A comparison of maximum gap near the Fermi level and defect formation energy for point defects in crystals that contain germanium

The 12 point defects in crystals that contain germanium in the table below are compared by their maximum gap near the Fermi level and defect formation energy, which were computed with GPAW 26.7.0 at the PBEsol level.

| crystal | crystal structure | defect | max. gap near the Fermi level (eV) | defect formation energy (eV) |
|---|---|---|---|---|
| MgGeN2 | R3m | Ge-on-Mg antisite, cell of 28 atoms | 0.4 | 1.99 |
| Si3Ge | R3m | F interstitial, cell of 33 atoms | 0.5 | -1.54 |
| Si7Ge3 | Imm2 | Ge-on-Si antisite (site 4 of 4), cell of 30 atoms | 0.5 | -0.06 |
| SiGeO4 | C222_1 | O vacancy (site 1 of 2), cell of 23 atoms | 4.3 | 3.83 |
| Si2GeN4 | Imma | Si-on-Ge antisite, cell of 28 atoms | 2.1 | -2.62 |
| SiGe5N8 | Pm | Si-on-Ge antisite (site 4 of 5), cell of 28 atoms | 2.6 | -2.35 |
| SiGe2SnO8 | C2/m | O interstitial, cell of 37 atoms | 2.1 | 2.59 |
| Si3Ge3N8 | P31c | Ge interstitial, cell of 29 atoms | 1.8 | 4.02 |
| In2SiGeO7 | Cm | O vacancy (site 5 of 5), cell of 32 atoms | 2.2 | 3.47 |
| Ge3TeSeS | Cm | Se vacancy, cell of 23 atoms | 0.2 | 2.44 |
| GeSb2Te3S | – | Sb vacancy (site 1 of 2), sheet, cell of 27 atoms | 0.3 | 0.98 |
| ZnGeP2 | I-42d | Ge vacancy, cell of 31 atoms | 0.7 | 4.11 |

The maximum gap near the Fermi level does not follow the defect formation energy in any obvious pattern across this set of crystals. Taking only the 3 crystals that contain oxygen, the mean maximum gap near the Fermi level is 2.9 eV, while for the remaining crystals it is 1.0 eV. Only neutral defects are considered, and their energies are relative to the pure elements with which atoms are exchanged.